# Density of states near the Fermi level and Fermi velocity of crystals that contain hafnium

For 11 crystals that contain hafnium, we compute the density of states near the Fermi level and Fermi velocity with LDA, using VASP, and collect the results in the table below.

```
crystal           DOS within 0.2 eV of the Fermi level (states/eV per atom)  mean Fermi velocity (×10⁵ m/s)
HfTiN2 (P-6m2)                                                          0.3                           5.258
Zr2HfFe (P4/mmm)                                                        1.2                           3.115
HfNbCN (P-6m2)                                                          0.4                           6.126
HfRu (CsCl type)                                                        0.2                           6.948
HfH2 (I4/mmm)                                                           0.2                           5.105
HfMnN2 (P3m1)                                                           0.7                           2.371
SrHfP2 (R-3m)                                                           0.2                           6.152
HfMoAsC (P3m1)                                                          0.5                           3.395
HfWB2 (Amm2)                                                            0.2                           4.955
HfZn2Al (P4/mmm)                                                        0.3                           6.812
HfVN2 (P-6m2)                                                           0.4                           3.410
```

- As a rule, the table shows a lower density of states near the Fermi level for crystals whose Fermi velocity is higher.
- HfNbCN does not follow this trend. Its Fermi velocity is higher than that of HfWB2 (6.126 ×10⁵ m/s against 4.955 ×10⁵ m/s), but its density of states near the Fermi level is higher (0.4 states/eV per atom against 0.2 states/eV per atom).
- The same happens with HfZn2Al and HfH2. HfZn2Al has the higher Fermi velocity, at 6.812 ×10⁵ m/s compared with 5.105 ×10⁵ m/s for HfH2, but its density of states near the Fermi level is higher, at 0.3 states/eV per atom against 0.2 states/eV per atom.
- Of all the crystals here, HfRu shows the highest Fermi velocity, at 6.948 ×10⁵ m/s, while HfMnN2 shows the lowest Fermi velocity, at 2.371 ×10⁵ m/s.